This data set holds 12 crystals of space group P3m1 with their Poisson's ratio, effective electron mass, elastic constant C33 and transverse speed of sound, all calculated with PBEsol using VASP 6.6.1.

| crystal | Poisson's ratio | electron mass (mₑ) | C33 (GPa) | transverse speed of sound (km/s) |
|---|---|---|---|---|
| Si3PbC4 | 0.207 | 0.3 | 451.5 | 4.7 |
| GaInN2 | 0.299 | 0.1 | 309.4 | 3.3 |
| AlGaIn4P6 | 0.287 | 0.1 | 148.1 | 2.9 |
| Zn6Se5S | 0.310 | 0.1 | 129.4 | 2.4 |
| BeHgS2 | 0.316 | 0.1 | 182.9 | 2.2 |
| Ge2SnTe2Se | 0.221 | 0.2 | 56.0 | 2.2 |
| ZnBeCdSe3 | 0.321 | 0.1 | 129.1 | 2.2 |
| MgZn2TeSe2 | 0.332 | 0.1 | 91.8 | 2.0 |
| Zn2CdHgSe2S2 | 0.348 | 0.1 | 114.0 | 1.9 |
| MgZnCd2Te4 | 0.345 | 0.1 | 74.7 | 1.6 |
| Mg3Cd3Te5Se | 0.360 | 0.1 | 64.9 | 1.6 |
| LaYTe3 | 0.393 | 0.4 | 45.3 | 1.3 |

Of all entries, LaYTe3 had the highest Poisson's ratio, at 0.393, and Si3PbC4 the lowest, at 0.207. Where the Poisson's ratio was higher, the transverse speed of sound was mostly lower. An example that did not follow was GaInN2 against Ge2SnTe2Se. The Poisson's ratio was 0.299 for GaInN2 and 0.221 for Ge2SnTe2Se, yet the transverse speed of sound of GaInN2 (3.3 km/s) was higher than that of Ge2SnTe2Se (2.2 km/s). Averaged over the 4 crystals that contain cadmium, the Poisson's ratio was 0.343. For the remaining crystals the mean was 0.296.

Some of the crystals listed here exist only on paper. The calculations did not establish whether each of them can be made.